The table below lists the volume per atom and elastic constant C11 I have calculated so far for 8 crystals that contain niobium, using PET-OMat-S in UPET 0.3.1. I list the mean atomic mass for reference. It comes from the chemical formula, not from the calculations.

```
crystal            volume per atom (Å³)  mean atomic mass (u)  C11 (GPa)
ZrHfNbN3 (I4mm)                    11.7                 67.44      446.5
ZrTiNbN3 (P3m1)                    10.9                 45.67      410.9
YNbC2 (R-3m)                       13.3                 51.46      373.3
NbCrW2P2 (P4mm)                    14.5                 95.75      362.0
Ti3NbCo8 (P-4m2)                   12.3                 59.00      325.1
Nb5Cr4W (P4/mmm)                   15.4                 85.64      320.2
NbAl3Mo4 (P4/mmm)                  15.9                 69.71      311.1
Nb7Fe6 (R-3m)                      14.8                 75.80      255.2
```

Among these results, Nb7Fe6 has the lowest elastic constant C11 (255.2 GPa) and ZrHfNbN3 the highest elastic constant C11 (446.5 GPa). On the whole, a smaller volume per atom is mostly found in the crystals whose elastic constant C11 is higher. I note an exception in ZrHfNbN3 compared with ZrTiNbN3: its elastic constant C11 is higher (446.5 GPa versus 410.9 GPa), while its volume per atom is larger (11.7 Å³ versus 10.9 Å³). Although Ti3NbCo8 (325.1 GPa) and Nb5Cr4W (320.2 GPa) are nearly equal in elastic constant C11, they differ clearly in volume per atom, with 12.3 Å³ and 15.4 Å³ respectively.